## Crystals of space group P3m1: computed density, mean nearest-neighbour distance, minimum direct gap and formation energy

Below you find the density, mean nearest-neighbour distance, minimum direct gap and formation energy for 10 crystals of space group P3m1. The numbers are calculated values. We used PBE in VASP.

| crystal | density (g/cm³) | mean nearest-neighbour distance (Å) | minimum direct gap (eV) | formation energy (eV/atom) |
|---|---|---|---|---|
| LaLu2ScO6 | 7.85 | 2.23 | 3.80 | -3.462 |
| Y2Al5BN8 | 3.83 | 1.88 | 2.25 | -1.066 |
| MgCdS2 | 3.40 | 2.49 | 1.92 | -1.025 |
| Cs3SbAsI9 | 4.34 | 3.19 | 1.59 | -0.992 |
| SrSnO3 | 5.89 | 2.22 | 0.87 | -1.898 |
| Al2Ga3In3P8 | 3.88 | 2.43 | 0.81 | -0.363 |
| Zn3Cd5SeS7 | 4.54 | 2.47 | 0.67 | -0.654 |
| Mg3Zn3TeS5 | 3.33 | 2.41 | 0.47 | -1.011 |
| Al2GaSb3 | 4.49 | 2.69 | 0.37 | -0.163 |
| SnPb2SeS2 | 6.84 | 2.98 | 0.15 | -0.502 |

The formation energy and the minimum direct gap mostly move in opposite directions here. Where the formation energy is higher, the minimum direct gap is usually smaller. MgCdS2 and SrSnO3 break the pattern. MgCdS2 has the higher formation energy, at -1.025 eV/atom against -1.898 eV/atom. Its minimum direct gap, 1.92 eV, is larger than the 0.87 eV of SrSnO3.

Also look at Al2Ga3In3P8 and Mg3Zn3TeS5. With -0.363 eV/atom, Al2Ga3In3P8 has a higher formation energy than Mg3Zn3TeS5, which has -1.011 eV/atom. The minimum direct gap does not follow. It is 0.81 eV for Al2Ga3In3P8 and 0.47 eV for Mg3Zn3TeS5. So the minimum direct gap of Al2Ga3In3P8 is larger. LaLu2ScO6 has the largest minimum direct gap in the table, at 3.80 eV. SnPb2SeS2 has the smallest minimum direct gap, at 0.15 eV.